Crystals that contain bismuth: minimum direct gaps

The table lists the minimum direct gaps of 7 crystals that contain bismuth, as calculated with PBEsol0 in VASP 6.6.1. The calculations were performed on structures previously relaxed at the PBE level. The mean atomic mass given in the table is derived from the formula, not from the calculations.

| crystal | structure | mean atomic mass (u) | minimum direct gap (eV) |
|---|---|---|---|
| ScAl2BiO6 | R3 | 40.39 | 4.874 |
| Sc2AlBiO6 | R3 | 42.19 | 4.364 |
| LaAl2BiO6 | R3 | 49.78 | 5.151 |
| PbBiSbO6 | P312 | 70.44 | 3.023 |
| RbBiO2 | C2/c | 81.61 | 3.840 |
| CsBiO2 | C2/c | 93.47 | 4.053 |
| Bi4AsBrO4 | C2/m | 105.47 | 1.402 |

- Crystals with a larger minimum direct gap tend to have a lower mean atomic mass.
- Against this trend, the mean atomic mass of CsBiO2 (93.47 u) is higher than that of PbBiSbO6 (70.44 u), even though the minimum direct gap of CsBiO2 (4.053 eV) is larger than that of PbBiSbO6 (3.023 eV).
- For the 3 crystals that contain aluminium, the minimum direct gap averages 4.796 eV, whereas the remaining crystals average 3.079 eV.
- The largest minimum direct gap in the table is found for LaAl2BiO6 (5.151 eV), the smallest for Bi4AsBrO4 (1.402 eV).